In the table, calculated values of the distance to the site's neighbours and density of states near the Fermi level are given for 10 point defects in crystals that contain scandium. The calculations were performed with the unnamed plane-wave code at the r2SCAN level.

\begin{tabular}{lrrrr}
\hline
crystal & crystal structure & defect & mean distance to neighbours (Å) & DOS within 0.4 eV of the Fermi level (states/eV per atom) \\
\hline
ScNi2 & cubic Laves & Ca-doped, cell of 24 atoms & 2.928 & 0.8 \\
Sc2C & CdI2 type & Lu-doped, cell of 27 atoms & 2.367 & 0.7 \\
Sc5Ta5Ge6 & Pm & 16.7\% Bi & 2.960 & 0.6 \\
Sc4GaPt3 & R-3m & In-doped, cell of 32 atoms & 3.065 & 0.6 \\
ScTaNb2Re2 & Imm2 & 8.33\% Zr & 2.727 & 0.5 \\
Sc3InN & Pm-3m & 12.5\% Pb & 3.171 & 0.5 \\
ScGaInSb3 & I4mm & Hg-doped, cell of 30 atoms & 3.040 & 0.4 \\
ScAgSn & P-62m & In-doped, cell of 27 atoms & 2.877 & 0.3 \\
Sc4InN3 & P6\_3/mmc & V-doped, cell of 48 atoms & 2.041 & 0.3 \\
ThSc3As4 & Pm-3m & 25\% Sn & 2.887 & 0.3 \\
\hline
\end{tabular}

The density of states near the Fermi level and the distance to the site's neighbours appear to be unrelated within this set. The largest distance to the site's neighbours in the table is found for Sc3InN with 12.5% Pb (3.171 Å), and the smallest for V-doped Sc4InN3 (2.041 Å).